# Point defects in crystals that contain oxygen: calculated gap between filled and empty levels and maximum atomic spin moment

The table below lists the gap between filled and empty levels and maximum atomic spin moment of 8 point defects in crystals that contain oxygen, which I calculated with HSE06 in VASP 6.6.1. The geometries came from an earlier relaxation with r2SCAN.

| crystal | crystal structure | defect | gap between filled and empty levels (eV) | max. spin moment of an atom (μB) |
|---|---|---|---|---|
| La2MgGeO6 | R-3 | Bi-doped, cell of 70 atoms | 1.41 | 0.243 |
| LaTaO4 | Cmc2_1 | 6.25% P | 1.63 | 0.322 |
| HfSn3O8 | Cmmm | Sn vacancy (site 2 of 2), cell of 23 atoms | 0.06 | 0.435 |
| Si2N2O | Cmc2_1 | Na-doped, cell of 30 atoms | 1.28 | 0.574 |
| Y2Si2O7 | C2/m | Hf-doped, cell of 33 atoms | 1.01 | 0.595 |
| ZnO | rock salt | Cu-doped, cell of 32 atoms | 2.40 | 0.728 |
| HfSiO4 | I4_1/amd | Cu-doped, cell of 48 atoms | 0.52 | 1.039 |
| TiVO3 | R3c | Mg-doped, cell of 40 atoms | 1.02 | 2.324 |

Plotting the maximum atomic spin moment against the gap between filled and empty levels for these crystals gave no clear pattern. With almost equal gap between filled and empty levels, 1.01 eV for Hf-doped Y2Si2O7 and 1.02 eV for Mg-doped TiVO3, the two still differed clearly in maximum atomic spin moment, 0.595 μB against 2.324 μB.